# Formation energy and mean nearest-neighbour distance: calculated values for crystals of three elements

Below are the formation energy and mean nearest-neighbour distance of 16 crystals of three elements. Each value was computed with PBEsol in Quantum ESPRESSO 7.5.

| crystal | structure | formation energy (eV/atom) | mean nearest-neighbour distance (Å) |
|---|---|---|---|
| Zr5CN4 | I4/m | -1.80 | 2.28 |
| Cs2WCl6 | Fm-3m | -1.45 | 2.64 |
| Hf3InN4 | Pm-3m | -1.30 | 2.28 |
| BaTiO3 | Amm2 | -3.23 | 2.07 |
| CsNa3O2 | C2/m | -1.13 | 2.37 |
| AlAgGe | half-Heusler | 0.11 | 2.65 |
| HfRu2Si2 | I4/mmm | -0.76 | 2.47 |
| NbAgRu2 | Heusler | 0.21 | 2.70 |
| Ag12Sn3Sb | Pmm2 | -0.04 | 2.91 |
| BaSiF6 | R-3m | -3.63 | 1.84 |
| FeRh2Sn | Heusler | -0.25 | 2.67 |
| Au4As5P | Cm | 0.05 | 2.41 |
| Sc4AlRu3 | Im-3m | -0.50 | 2.78 |
| Ti2CuRu | P4mm | -0.20 | 2.56 |
| Ge5Se4S | R-3m | -0.25 | 2.75 |
| HfTiSi4 | P2/c | -0.62 | 2.55 |

The formation energy is highest for NbAgRu2 (0.21 eV/atom) and lowest for BaSiF6 (-3.63 eV/atom). Crystals with a larger mean nearest-neighbour distance tend to have a higher formation energy. The tendency does not hold for Sc4AlRu3 and Au4As5P. The mean nearest-neighbour distance of Sc4AlRu3, 2.78 Å, is larger than that of Au4As5P, 2.41 Å, but its formation energy, -0.50 eV/atom, is lower than the 0.05 eV/atom of Au4As5P.